# Calculated maximum atomic spin moments of crystals that contain palladium

Listed below are 7 crystals that contain palladium together with their maximum atomic spin moments. These values were obtained from MS2 calculations in VASP. The crystal structures used here had previously been relaxed with PBEsol. The values of mean atomic mass were taken from the formulas and are not outputs of the calculations.

\begin{tabular}{lrrr}
\hline
crystal & structure & max. spin moment of an atom (μB) & mean atomic mass (u) \\
\hline
Fe2Co2Ni3Pd & Pmm2 & 3.1 & 64.0 \\
Fe9NiPdPt & Pm & 2.9 & 71.9 \\
Fe9CoPdPt & Pm & 2.9 & 71.9 \\
MnNi6Pd5 & P4/mmm & 3.6 & 78.3 \\
Fe7Pd6Pt & P4/mmm & 3.1 & 87.5 \\
Co7Pd6Pt & P4/mmm & 2.1 & 89.0 \\
MnPd2Sb & Heusler & 4.1 & 97.4 \\
\hline
\end{tabular}

The values of maximum atomic spin moment do not follow those of mean atomic mass in any recognizable pattern here. A mean maximum atomic spin moment of 2.8 μB is obtained for the 4 crystals that contain platinum, against 3.6 μB for all others. At 4.1 μB, the maximum atomic spin moment of MnPd2Sb is the largest in this set. That of Co7Pd6Pt, at 2.1 μB, is the smallest.